# Table of minimum direct gap and ionisation energy for films with (0001) faces

Each row of the table is one of 13 films with (0001) faces. The columns give minimum direct gap and ionisation energy, calculated with HSE06@PBE and the program GPAW 26.7.0. The geometries used here come from an earlier relaxation with r2SCAN.

| crystal | crystal structure | film | minimum direct gap (eV) | ionisation energy (eV) |
|---|---|---|---|---|
| LuInO3(0001) | R-3 | 9.8 Å | 3.8 | 5.1 |
| SiO2(0001) | P3_221 | 12.7 Å | 5.9 | 9.7 |
| BeF2(0001) | P3_121 | 5.3 Å | 9.6 | 11.4 |
| SiGe(0001) | P-6m2 | 19.3 Å, H-capped | 1.2 | 4.6 |
| SiSn(0001) | P-6m2 | 13.9 Å, H-capped | 0.8 | 4.6 |
| LuOF(0001) | R-3m | 12.4 Å | 6.5 | 7.9 |
| Si3N4(0001) | P6_3/m | 5.9 Å | 3.7 | 7.0 |
| MgSiO3(0001) | R-3 | 9.1 Å | 5.5 | 6.3 |
| Si3As3N(0001) | P6_3/m | 3.8 Å | 2.9 | 6.2 |
| In2O3(0001) | R-3c | 12.3 Å | 2.7 | 7.4 |
| ZnSnO3(0001) | R-3 | 18.7 Å | 3.5 | 8.2 |
| Ga2O3(0001) | R-3c | 4.5 Å | 4.0 | 7.3 |
| C(0001) | P6_3/mmc | 8.3 Å, H-capped | 3.2 | 3.9 |

Of all the crystals, BeF2(0001) has the largest minimum direct gap, with 9.6 eV. At the other end stands SiSn(0001), with 0.8 eV. Compare any two crystals in the table. In most cases, the one with the higher ionisation energy also has the larger minimum direct gap. In2O3(0001) and LuInO3(0001) run against this tendency. Although In2O3(0001) has the higher ionisation energy (7.4 eV, compared with 5.1 eV for LuInO3(0001)), its minimum direct gap of 2.7 eV is smaller than the 3.8 eV of LuInO3(0001). Next, compare ZnSnO3(0001) with MgSiO3(0001). This comparison also goes against the tendency. The ionisation energy is 8.2 eV for ZnSnO3(0001) and 6.3 eV for MgSiO3(0001), so the ionisation energy of ZnSnO3(0001) is higher. The minimum direct gap is 3.5 eV for ZnSnO3(0001) and 5.5 eV for MgSiO3(0001). Thus the minimum direct gap of ZnSnO3(0001) is smaller than that of MgSiO3(0001).